Listed below are 11 films that contain bismuth together with their work function and density of states near the Fermi level. All values were calculated with r2SCAN using VASP 6.6.1. The calculations were done on structures that had previously been relaxed with PBE.

```
crystal            crystal structure                   film  work function (eV)  DOS within 0.2 eV of the Fermi level (states/eV per atom)
La2BiO2(100)                  I4/mmm                  8.2 Å                 2.8                                                        0.3
CuAuSnBi(11-20)                 P3m1                  4.4 Å                 4.5                                                        0.3
KLi2Bi(0001)                       –  8 Å, K at the surface                 1.8                                                        0.2
GeBi2Te2S2(10-11)               R-3m                  3.5 Å                 4.4                                                        0.3
CaMnBi2(100)                  P4/nmm                  9.1 Å                 3.8                                                        0.5
SnBi(100)                      I-4m2                 12.4 Å                 4.1                                                        0.5
InNi2Bi(100)                  Pmn2_1                  4.1 Å                 4.1                                                        0.7
SrLaBi(100)                   I4/mmm                  9.8 Å                 2.8                                                        0.9
LaBi3(111)                Cu3Au type                  8.7 Å                 3.9                                                        0.5
PdBi2(001)                      C2/m                 22.4 Å                 4.2                                                        0.4
MgNiBi(110)             half-Heusler                 11.1 Å                 4.2                                                        0.5
```

The largest work function in the table is found for CuAuSnBi(11-20) (4.5 eV), the smallest for KLi2Bi(0001) (1.8 eV). When the density of states near the Fermi level and the work function are compared across the table, no consistent relation is found.